### Comparing density and mean nearest-neighbour distance across crystals of space group Imma

For 8 crystals of space group Imma, we compute the density and mean nearest-neighbour distance with PET-OMat-S, using UPET, and collect the results in the table below.

| crystal | density (g/cm³) | mean nearest-neighbour distance (Å) |
|---|---|---|
| LaAlRu | 7.3 | 2.743 |
| LuCoRh | 11.7 | 2.647 |
| VIr2W | 17.5 | 2.582 |
| HfCoNi | 12.1 | 2.562 |
| CoCu | 9.0 | 2.512 |
| Sc2AlInN4 | 5.3 | 2.182 |
| TiZnNiO4 | 5.1 | 1.986 |
| Li2PtP2O7 | 4.1 | 1.654 |

The density ranges from 4.1 g/cm³ for Li2PtP2O7 up to 17.5 g/cm³ for VIr2W. As a rule, the table shows a larger mean nearest-neighbour distance for crystals whose density is higher. HfCoNi does not follow this trend. Its density is higher than that of LaAlRu (12.1 g/cm³ against 7.3 g/cm³), but its mean nearest-neighbour distance is smaller (2.562 Å against 2.743 Å).